Listed here are 7 crystals of three elements together with their mean nearest-neighbour distance, Young's modulus and density. All values were obtained from PET-OMat-S calculations carried out in UPET.

| crystal | structure | mean nearest-neighbour distance (Å) | Young's modulus (GPa) | density (g/cm³) |
|---|---|---|---|---|
| InAg6Sn | P4/mmm | 3.000 | 36.97 | 9.508 |
| CoCu2Sn | P4mm | 2.553 | 93.66 | 9.006 |
| CrNiAs2 | P-3m1 | 2.456 | 129.20 | 7.189 |
| NbMoO4 | P2_1/c | 2.033 | 252.40 | 6.123 |
| AlIn2As3 | P-3m1 | 2.770 | 56.99 | 6.046 |
| Ge4Sn3Se7 | C2/m | 2.823 | 70.73 | 5.702 |
| Al2CO | R-3m | 1.969 | 293.13 | 3.353 |

Of the crystals listed, Al2CO has the highest Young's modulus, at 293.13 GPa, and InAg6Sn has the lowest, at 36.97 GPa. Crystals with a higher Young's modulus generally have a smaller mean nearest-neighbour distance. Against this tendency, the mean nearest-neighbour distance of Ge4Sn3Se7 is larger than that of AlIn2As3, 2.823 Å as opposed to 2.770 Å, even though Ge4Sn3Se7 has the higher Young's modulus of the two (70.73 GPa as opposed to 56.99 GPa). Taken as a group, the 3 crystals that contain tin average 67.12 GPa in Young's modulus. The others average 182.93 GPa.